The table lists the elastic constant C13, formation energy and elastic constant C33 of 11 crystals that contain oxygen, calculated with MACE-MPA-0+D3(BJ) in MACE 0.3.16.

| crystal | structure | C13 (GPa) | formation energy (eV/atom) | C33 (GPa) |
|---|---|---|---|---|
| TiPbSeO2 | P4/mmm | 30 | -1.7311 | 176.30 |
| YAlCO | P6_3mc | 99 | -1.7701 | 230.62 |
| MgPbO2 | P4mm | 20 | -1.8096 | 33.05 |
| Zn2AlGaIn2O8 | R3m | 118 | -2.0432 | 263.32 |
| ScBiSeO2 | I4mm | 31 | -2.0967 | 112.17 |
| LaGaIn2O6 | R3 | 82 | -2.3056 | 171.80 |
| Ba2TiPbO6 | P4/mmm | 86 | -2.5989 | 239.85 |
| ScNbSiGeO8 | I-4m2 | 141 | -2.7462 | 415.63 |
| SrTi2B2O7 | R32 | 60 | -2.8109 | 126.22 |
| Hf2TiNbO8 | I-42m | 122 | -3.3153 | 370.58 |
| HfO2 | P4_2/nmc | 49 | -3.7658 | 301.55 |

The lowest elastic constant C13 in the table is that of MgPbO2 (20 GPa), and the highest elastic constant C13 is that of ScNbSiGeO8 (141 GPa). In most cases, the elastic constant C13 is higher where the elastic constant C33 is higher.

HfO2 and YAlCO depart from this tendency. HfO2 has the higher elastic constant C33 (301.55 GPa against 230.62 GPa), yet its elastic constant C13 (49 GPa) is lower than that of YAlCO (99 GPa). Likewise, TiPbSeO2 has a higher elastic constant C33 than SrTi2B2O7 (176.30 GPa and 126.22 GPa, respectively), while the elastic constant C13 of TiPbSeO2 (30 GPa) is lower than that of SrTi2B2O7 (60 GPa). The mean elastic constant C13 is 45 GPa among the 3 crystals that contain lead and 88 GPa among the remainder.